# Cadmium-doped crystals: distance to the site's neighbours and change in volume per atom

Calculated distance to the site's neighbours and change in volume per atom for 6 cadmium-doped crystals. Method: N12. Code: VASP.

| crystal | crystal structure | defect | mean distance to neighbours (Å) | change in volume (%) |
|---|---|---|---|---|
| Mo | bcc | Cd-doped, cell of 32 atoms | 2.802 | 0.660 |
| Cu | fcc | Cd-doped, cell of 27 atoms | 2.620 | 2.823 |
| Ge | diamond | Cd-doped, cell of 32 atoms | 2.574 | 1.524 |
| AlPt2 | Pnma | Cd-doped, cell of 24 atoms | 2.770 | 1.820 |
| MgHg3Te4 | I-42m | Cd-doped, cell of 32 atoms | 2.825 | −0.149 |
| CuBC4N4 | P-43m | Cd-doped, cell of 40 atoms | 2.159 | 3.781 |

For distance to the site's neighbours, Cd-doped MgHg3Te4 is at the top with 2.825 Å and Cd-doped CuBC4N4 at the bottom with 2.159 Å. Distance to the site's neighbours and change in volume per atom tend to move in opposite directions here. There are exceptions. Compare Cd-doped Cu and Cd-doped Ge. Cd-doped Cu has the larger distance to the site's neighbours, 2.620 Å against 2.574 Å. But its change in volume per atom is larger, 2.823 % against 1.524 %.